Effective electron masses of crystals that contain germanium

Calculations with PBE in CP2K 2026.2 supplied the effective electron masses shown for the 14 crystals that contain germanium in this table. Atomic positions and cells were taken from a prior relaxation with PBEsol. The mean atomic mass needs no calculation of this kind, since it is fixed by the formula of each crystal.

```
crystal       structure  mean atomic mass (u)  electron mass (mₑ)
Si8GeSn3             P1                  54.5                0.27
HfPtGe     half-Heusler                 148.7                1.01
Zr3Ge3N8             R3                  43.1                1.88
Si2GeO6            C222                  25.0                0.55
GeO2           P4_2/mnm                  34.9                0.23
Si4Ge               R3m                  37.0                0.26
TiGeO4            P-4m2                  30.7                0.36
Hf5GeN8           F-43m                  76.9                0.58
TaAlGe2O6        P4/mmm                  44.9                0.24
MnAg2GeS4         I-42m                  58.9                0.15
Al2GeO4          spinel                  27.2                0.87
GeSnO4             Cmmm                  42.6                0.18
ZrGeO4            P-4m2                  38.0                0.25
Zn2GeSnO6            R3                  41.8                0.20
```

The largest effective electron mass in the set belongs to Zr3Ge3N8 (1.88 mₑ), and the smallest belongs to MnAg2GeS4 (0.15 mₑ). Plotted against each other, the effective electron mass and the mean atomic mass of these crystals scatter without a clear trend.